# Films with (10-10) faces compared by electron affinity, ionisation energy and minimum direct gap

Below are 6 films with (10-10) faces with their electron affinity, ionisation energy and minimum direct gap, as calculated using VASP with LDA. Structures used here had been relaxed beforehand with PBEsol.

| crystal | crystal structure | film | electron affinity (eV) | ionisation energy (eV) | minimum direct gap (eV) |
|---|---|---|---|---|---|
| ZnSe(10-10) | wurtzite | 6.9 Å | 4.1 | 5.87 | 1.76 |
| CdSe(10-10) | wurtzite | 14.9 Å | 4.9 | 5.87 | 0.92 |
| InN(10-10) | wurtzite | 12.3 Å | 5.3 | 5.46 | 0.21 |
| CdTe(10-10) | wurtzite | 15.9 Å | 4.4 | 5.43 | 1.05 |
| Ge(10-10) | P6_3/mmc | 10.4 Å, H-capped | 3.8 | 4.41 | 0.61 |
| Na3Bi(10-10) | P6_3/mmc | 4.7 Å | 2.7 | 2.94 | 0.20 |

The largest electron affinity in the table belongs to InN(10-10) (5.3 eV), the smallest to Na3Bi(10-10) (2.7 eV). Where ionisation energy is higher, electron affinity is usually larger too. Compare ZnSe(10-10) with InN(10-10). The ionisation energy of ZnSe(10-10) is higher (5.87 eV against 5.46 eV), yet its electron affinity (4.1 eV) is smaller than that of InN(10-10) (5.3 eV).